The following table reports calculated distance to the site's neighbours and substitution energy for 12 boron-doped crystals. The calculations were made with PET-OMat-S, and UPET was used throughout.

```
crystal	crystal structure	defect	mean distance to neighbours (Å)	substitution energy (eV)
Sc2C	CdI2 type	B-doped, cell of 27 atoms	2.35	1.31
Si4Ge3C	P-43m	B-doped, cell of 32 atoms	1.72	0.69
Si5Ge2	R3m	B-doped, cell of 42 atoms	2.12	0.63
HfSiC2	Cm	B-doped, cell of 32 atoms	2.09	0.92
WSiC2	P6_3mc	B-doped, cell of 32 atoms	2.10	0.58
SiGe	I-4m2	B-doped, cell of 30 atoms	2.11	0.62
Al5InN6	Cm	B-doped, cell of 24 atoms	1.72	3.00
Ge	diamond	B-doped, cell of 54 atoms	2.18	0.98
SiC	Cm	B-doped, cell of 30 atoms	1.92	-1.57
Hf2SiSnO8	I-4m2	B-doped, cell of 48 atoms	1.51	2.85
Si3GeC4	P3m1	B-doped, cell of 32 atoms	1.95	1.81
Si5C3	P-43m	B-doped, cell of 32 atoms	1.94	-1.68
```

For the crystals listed, knowledge of the distance to the site's neighbours gives little indication of the substitution energy. A similar distance to the site's neighbours, 1.92 Å for B-doped SiC and 1.95 Å for B-doped Si3GeC4, is accompanied here by a distinct difference in substitution energy, -1.57 eV as compared with 1.81 eV.

Only neutral defects are treated, and the pure elements serve as the reservoirs with which atoms are exchanged.